## Mean nearest-neighbour distance, maximum zone-centre phonon frequency without LO shift and minimum optical phonon frequency of crystals of three elements

The following 9 crystals of three elements are listed with their mean nearest-neighbour distance, maximum zone-centre phonon frequency without LO shift and minimum optical phonon frequency, as calculated with LDA in the program CP2K.

```
crystal,structure,mean nearest-neighbour distance (Å),"max. phonon at Γ, no LO shift (cm⁻¹)",min. optical phonon at Γ (cm⁻¹)
In4Se3S,Pm-3m,2.858,162.6,37
Hg3SiTe,Pmmm,2.728,276.9,27
ZnHg3S4,Amm2,2.415,312.8,19
Zr2SeS3,P3m1,2.549,343.6,33
Si5Sn2Pb,Cmm2,2.454,433.9,50
GaInN2,R-3m,2.179,572.2,129
Zn2PH,P-6m2,2.264,644.8,-428
AlBP2,P-4m2,2.096,679.7,189
B2PN,R3m,1.673,1009.6,300
```

The mean nearest-neighbour distance ranges from 1.673 Å for B2PN to 2.858 Å for In4Se3S. Crystals with a higher maximum zone-centre phonon frequency without LO shift tend to have a smaller mean nearest-neighbour distance. The trend does not hold everywhere. Compared with ZnHg3S4, Zr2SeS3 has a higher maximum zone-centre phonon frequency without LO shift (343.6 cm⁻¹ against 312.8 cm⁻¹), but its mean nearest-neighbour distance is larger (2.549 Å against 2.415 Å).

In the table of phonon frequencies, negative values stand for imaginary frequencies, which indicate that the structure is not stable in this form.